Using the unnamed code with PBE, we calculated the volume per atom and density of 11 crystals of two elements, and the results are collected in the table. Unlike the other columns, the mean atomic mass comes directly from the formula, not from calculation.

| crystal | structure | mean atomic mass (u) | volume per atom (Å³) | density (g/cm³) |
|---|---|---|---|---|
| La2Re | R-3m | 154.68 | 36.3 | 7.07 |
| K2F | antifluorite | 32.40 | 31.3 | 1.72 |
| Mg3Br | P6_3/mmc | 38.20 | 28.7 | 2.21 |
| Hf2Nb | cubic Laves | 149.96 | 21.4 | 11.65 |
| ZnAg2 | I4/mmm | 93.71 | 16.7 | 9.32 |
| Ti4C | Pm-3m | 40.70 | 15.1 | 4.47 |
| Nb2C3 | P4/mmm | 44.37 | 14.8 | 4.99 |
| Zr2H3 | I4/mmm | 37.09 | 13.4 | 4.61 |
| TiC3 | P6/mmm | 20.98 | 12.5 | 2.79 |
| Cr5Ru | F-43m | 60.18 | 12.2 | 8.17 |
| FeGe | CsCl type | 64.24 | 12.1 | 8.81 |

Comparing volume per atom with density across the entries reveals no clear pattern. Dividing mean atomic mass by volume per atom gives density. The factor 1.6605 converts u per Å³ into g/cm³. Among all entries, La2Re shows the largest volume per atom (36.3 Å³) and FeGe the smallest (12.1 Å³).